For 8 point defects in crystals that contain strontium I calculated the maximum gap near the Fermi level, distance to the site's neighbours and change in volume per atom with PBE, using the unnamed code, and collected the results in the table below.

\begin{tabular}{lrrrrr}
\hline
crystal & crystal structure & defect & max. gap near the Fermi level (eV) & mean distance to neighbours (Å) & change in volume (\%) \\
\hline
Sr2ZrHfO6 & I4/m & F-doped, cell of 30 atoms & 4.0 & 2.2446 & 0.982 \\
SrWO4 & I4\_1/amd & 12.5\% V & 3.8 & 1.7219 & -0.568 \\
SrCa2F6 & I4/mmm & 25\% In & 3.4 & 2.4677 & 1.833 \\
SrSnB2O6 & R-3 & Bi-doped, cell of 40 atoms & 2.6 & 2.2578 & 2.709 \\
Sr4TaAlO8 & C2/m & 12.5\% N & 2.3 & 2.0573 & 1.374 \\
SrTiO3 & cubic perovskite & Ta-doped, cell of 40 atoms & 2.0 & 1.9808 & 1.377 \\
BaSrCa2N2Cl2 & R3m & Te-doped, cell of 32 atoms & 1.9 & 3.1308 & 2.367 \\
SrSnO3 & Imma & Cl-doped, cell of 40 atoms & 1.2 & 2.5072 & 4.689 \\
\hline
\end{tabular}

On the whole, distance to the site's neighbours and change in volume per atom rise together here. Where the distance to the site's neighbours is larger, the change in volume per atom is usually larger as well. Compare F-doped Sr2ZrHfO6 with Ta-doped SrTiO3. Although F-doped Sr2ZrHfO6 has the larger distance to the site's neighbours, 2.2446 Å against 1.9808 Å, its change in volume per atom of 0.982 % is smaller than that of Ta-doped SrTiO3, 1.377 %. Compare SrCa2F6 with 25% In and Cl-doped SrSnO3. Their distance to the site's neighbours is almost equal, 2.4677 Å and 2.5072 Å, while the change in volume per atom is 1.833 % for SrCa2F6 with 25% In and 4.689 % for Cl-doped SrSnO3.